### Calculated band gap and formation energy of crystals of space group R-3

We ran PBEsol calculations in GPAW 26.7.0 for 11 crystals of space group R-3 and report their band gap and formation energy in the following table. The column with the mean atomic mass needs no calculation, since the formula fixes it.

| crystal | band gap (eV) | formation energy (eV/atom) | mean atomic mass (u) |
|---|---|---|---|
| BaNi2N2O8 | 1.20 | -0.72 | 31.6 |
| NbAl10Mo | 0.00 | -0.24 | 38.2 |
| Al6Cu | 0.00 | -0.03 | 32.2 |
| CaLa2CrO6 | 0.00 | -2.94 | 46.6 |
| ZnGeH6 | 0.00 | 0.29 | 18.0 |
| La2ScAlO6 | 4.39 | -3.48 | 44.6 |
| MgGeO3 | 3.93 | -2.23 | 29.0 |
| TiZnI6 | 0.39 | -0.81 | 109.3 |
| Mg6WSO12 | 2.96 | -2.32 | 27.7 |
| MgTiB2O6 | 2.99 | -2.74 | 19.0 |
| ZrWH2O6 | 2.03 | -1.99 | 37.3 |

As a rule, the band gap tends to be smaller where the formation energy is higher. Compare ZrWH2O6 and CaLa2CrO6: ZrWH2O6 has a higher formation energy, -1.99 eV/atom against -2.94 eV/atom, and still its band gap of 2.03 eV is larger than the 0.00 eV of CaLa2CrO6. The 7 crystals that contain oxygen have a mean band gap of 2.50 eV, the others one of 0.10 eV.